The maximum atomic spin moment and volume per atom of 9 crystals that contain iron were calculated with AM05 in SIESTA 5.4.2, and the results are collected in the following table.

| crystal | structure | max. spin moment of an atom (μB) | volume per atom (Å³) |
|---|---|---|---|
| Ba2TaFeO6 | Fm-3m | 3.94 | 13.3 |
| FePO3 | R3m | 3.69 | 12.5 |
| Sr2CrFeSe6 | Fm-3m | 2.98 | 23.2 |
| Fe4Co3Pt | P4/mmm | 2.77 | 11.6 |
| Fe2Pt | P-3m1 | 2.77 | 12.9 |
| Fe2Pd | Fmmm | 2.75 | 12.6 |
| Fe3Au | Cu3Au type | 2.58 | 12.8 |
| MnFe2 | Fmmm | 2.10 | 10.7 |
| TiFeSb | half-Heusler | 1.01 | 17.0 |

No clear relation between maximum atomic spin moment and volume per atom is apparent in this table. Sr2CrFeSe6 and MnFe2 mark the two ends of the volume per atom range, at 23.2 Å³ and 10.7 Å³ respectively.